Computed density, band gap, mean nearest-neighbour distance and formation energy of crystals that contain lithium

The table below collects the density, band gap, mean nearest-neighbour distance and formation energy of 13 crystals that contain lithium, all of which were calculated at the PBE level with VASP 6.6.1.

| crystal | structure | density (g/cm³) | band gap (eV) | mean nearest-neighbour distance (Å) | formation energy (eV/atom) |
|---|---|---|---|---|---|
| LiBC5 | Amm2 | 1.976 | 0.000 | 1.5885 | -0.238 |
| Li4SiO4 | Cmcm | 2.397 | 5.314 | 1.7889 | -2.389 |
| Li2ZnCl4 | spinel | 2.594 | 4.142 | 2.3876 | -1.548 |
| Li4CuF5 | R-3m | 3.454 | 0.820 | 2.0498 | -2.527 |
| Li4I3Cl | Pm-3m | 3.672 | 4.314 | 2.9275 | -1.385 |
| LiGe2C4 | Amm2 | 3.771 | 0.000 | 1.7143 | 0.558 |
| NaLiNbSe2 | P3m1 | 4.186 | 0.000 | 2.6868 | -0.689 |
| Li4WO4 | I4/m | 4.857 | 0.000 | 1.9209 | -1.962 |
| LiBiI4 | Imma | 4.903 | 1.694 | 3.0609 | -0.839 |
| Li2Au3Cl6 | C2/m | 4.970 | 0.000 | 2.3678 | -0.648 |
| Li2AuP | Cmcm | 5.915 | 0.000 | 2.4749 | -0.605 |
| Li4AlAu2Pb | R3m | 8.034 | 0.000 | 2.6875 | -0.465 |
| NaLiIr2O4 | P2/m | 9.072 | 1.305 | 2.1614 | -0.982 |

Of the crystals in the table, LiGe2C4 has the highest formation energy, at 0.558 eV/atom, while Li4CuF5 has the lowest, at -2.527 eV/atom. Taken together, the entries show the band gap falling as the formation energy grows in most cases, so that a higher formation energy mostly goes with a smaller band gap. One departure from the trend concerns Li4I3Cl and Li4CuF5. Although the formation energy of Li4I3Cl is higher, at -1.385 eV/atom compared with -2.527 eV/atom, its band gap is larger, 4.314 eV against 0.820 eV. Likewise, LiBiI4 has a higher formation energy than Li4WO4, with -0.839 eV/atom against -1.962 eV/atom, but its band gap of 1.694 eV is nonetheless larger than that of Li4WO4, which is 0.000 eV.

These calculations leave open whether each of the crystals can be made, and several of them have so far existed only on paper.